The following table holds 10 crystals of two elements together with their Fermi velocity and maximum atomic spin moment, all calculated by me with r2SCAN in Quantum ESPRESSO 7.5. The geometries come from a prior relaxation with PBEsol.

| crystal | structure | mean Fermi velocity (×10⁵ m/s) | max. spin moment of an atom (μB) |
|---|---|---|---|
| NiCu | CsCl type | 2.3 | 0.247 |
| CoNi3 | C2/m | 2.9 | 2.046 |
| AlFe | CsCl type | 3.0 | 2.215 |
| Ni2Pt | P-3m1 | 3.2 | 0.857 |
| Ni2Pt | CdI2 type | 3.3 | 0.848 |
| BeCo | CsCl type | 3.6 | 0.752 |
| FeCo | Cmmm | 5.8 | 2.982 |
| CrP | rock salt | 6.2 | 2.890 |
| FeCo | CsCl type | 8.5 | 3.184 |
| MnPt | P4/mmm | 10.3 | 4.110 |

Crystals with a larger maximum atomic spin moment mostly have a higher Fermi velocity as well. One counterexample is CoNi3 compared with BeCo. Its maximum atomic spin moment is larger (2.046 μB versus 0.752 μB), while its Fermi velocity is lower (2.9 ×10⁵ m/s versus 3.6 ×10⁵ m/s).